The following table gives density of states near the Fermi level, distance to the site's neighbours and change in volume per atom for 7 point defects in crystals that contain selenium. The values were obtained from r2SCAN+rVV10 calculations performed with VASP.

```
crystal,crystal structure,defect,DOS within 0.4 eV of the Fermi level (states/eV per atom),mean distance to neighbours (Å),change in volume (%)
NbWSe4,P-3m1,25% Bi,0.4,2.8875,2.512
Pt2Se3S,P3m1,3.7% Br,0.3,2.6595,0.233
PtSe2,CdI2 type,16.7% Mg,0.3,2.6555,-2.237
Pt4Se7S,Pm,7.14% As,0.2,2.5073,-3.104
ZrWTeSe3,P-3m1,25% In,0.3,2.7301,-0.058
PtTeSe,P3m1,"Br-doped, cell of 27 atoms",0.3,2.7646,2.014
PtSnSe4,P-3m1,"Ga-doped, cell of 24 atoms",0.2,2.6165,-5.136
```

The change in volume per atom ranges from -5.136 % for Ga-doped PtSnSe4 to 2.512 % for NbWSe4 with 25% Bi. As a rule, though not without exception, the crystals with a larger distance to the site's neighbours also show a larger change in volume per atom. ZrWTeSe3 with 25% In and Pt2Se3S with 3.7% Br run against this tendency. The distance to the site's neighbours of ZrWTeSe3 with 25% In is larger (2.7301 Å against 2.6595 Å), yet its change in volume per atom is smaller (-0.058 % against 0.233 %).